Density of states near the Fermi level and Fermi velocity calculated for crystals of two elements

The following table gives density of states near the Fermi level and Fermi velocity for 11 crystals of two elements. The values were obtained with PBEsol, as implemented in FLEUR MaX-R8.1. Mean atomic masses are obtained from the chemical formula, not from the calculations.

```
crystal   structure  DOS within 0.2 eV of the Fermi level (states/eV per atom)  mean atomic mass (u)  mean Fermi velocity (×10⁵ m/s)
TiO       rock salt                                                       0.60                  31.9                            5.91
ZnGa2      fluorite                                                       0.33                  68.3                           13.16
NiMo2         P-3m1                                                       1.06                  83.5                            3.82
ZnCd        WC type                                                       0.26                  88.9                           12.62
NbMo           Cmmm                                                       0.61                  94.4                            7.85
RuMo        WC type                                                       0.89                  98.5                            5.12
TaSi      rock salt                                                       0.58                 104.5                            6.55
PtRu3    Cu3Au type                                                       0.98                 124.6                            6.15
TaPd3    Cu3Au type                                                       1.59                 125.1                            2.12
CuAu      CsCl type                                                       0.29                 130.3                           12.36
CuAu         P4/mmm                                                       0.31                 130.3                           10.63
```

As a tendency, the Fermi velocity is lower for the crystals with a higher density of states near the Fermi level. The tendency fails for ZnGa2 and CuAu (CsCl type). Although ZnGa2 has the higher density of states near the Fermi level, 0.33 states/eV per atom against 0.29 states/eV per atom, its Fermi velocity of 13.16 ×10⁵ m/s is higher than the 12.36 ×10⁵ m/s of CuAu (CsCl type). TaPd3 shows the highest density of states near the Fermi level in the table, 1.59 states/eV per atom, while ZnCd shows the lowest, 0.26 states/eV per atom.